**Crystals of space group P2/m, band gaps**

This entry collects band gaps of 9 crystals of space group P2/m. We calculated everything with optB88-vdW, using CP2K. The crystal structures were relaxed beforehand with PBEsol. Mean atomic mass comes straight from the formula, not from the calculations.

| crystal | band gap (eV) | mean atomic mass (u) |
|---|---|---|
| YAl5N6 | 2.02 | 26 |
| ZrHf2TiN4 | 0.00 | 69 |
| LiPdPt3 | 0.00 | 140 |
| YSc5N6 | 0.00 | 33 |
| HfNb2MoN4 | 0.00 | 65 |
| Sc5AlN6 | 0.18 | 28 |
| Sc5GaN6 | 0.34 | 32 |
| Sc5InN6 | 0.55 | 35 |
| YSc2Al3N6 | 0.80 | 29 |

Mean atomic mass and band gap tend to move in opposite directions here: where the mean atomic mass is higher, the band gap is mostly smaller. Sc5InN6 and Sc5AlN6 don't fit this. The mean atomic mass of Sc5InN6 is higher (35 u vs. 28 u), but its band gap of 0.55 eV is larger than the 0.18 eV of Sc5AlN6. Down the group the band gap goes up step by step, as Sc5AlN6 0.18 eV, Sc5GaN6 0.34 eV, Sc5InN6 0.55 eV shows. Among the crystals, 3 contain aluminium. Their mean band gap is 1.00 eV, against 0.15 eV for the remaining ones.